The table lists 10 point defects in crystals that contain cobalt with their distance to the site's neighbours, maximum atomic spin moment and density of states near the Fermi level. All values were calculated with PBE in the unnamed plane-wave code.

| crystal | crystal structure | defect | mean distance to neighbours (Å) | max. spin moment of an atom (μB) | DOS within 0.4 eV of the Fermi level (states/eV per atom) |
|---|---|---|---|---|---|
| Al2CoPt | P4/mmm | Pd-doped, cell of 32 atoms | 2.79 | 0.813 | 0.38 |
| Fe3CoNiPd | Amm2 | 16.7% Pt | 2.61 | 2.856 | 0.93 |
| Fe7Co4Ni3 | P4/mmm | 14.3% Mn | 2.60 | 3.228 | 0.94 |
| CoNiCu2 | Cm | 16.7% Pt | 2.58 | 1.746 | 1.00 |
| Co5Pd2 | R-3m | 5% Ni | 2.55 | 1.858 | 1.08 |
| Fe6Co5Ni | Pmmm | 20% Zn | 2.53 | 2.784 | 0.92 |
| CrCo2Si | Heusler | Ga-doped, cell of 32 atoms | 2.50 | 1.931 | 0.64 |
| FeCo | C2/m | 25% Ni | 2.48 | 2.702 | 0.92 |
| Fe3Co5Pt2 | P4/mmm | 8.33% Ga | 2.47 | 2.788 | 0.85 |
| Fe4Co3Ni | Im-3m | Mn-doped, cell of 32 atoms | 2.46 | 2.801 | 0.86 |

Knowing the density of states near the Fermi level of a crystal here does not help to guess its distance to the site's neighbours. Of all the crystals here, Pd-doped Al2CoPt has the largest distance to the site's neighbours: 2.79 Å. At the other end sits Mn-doped Fe4Co3Ni, with 2.46 Å.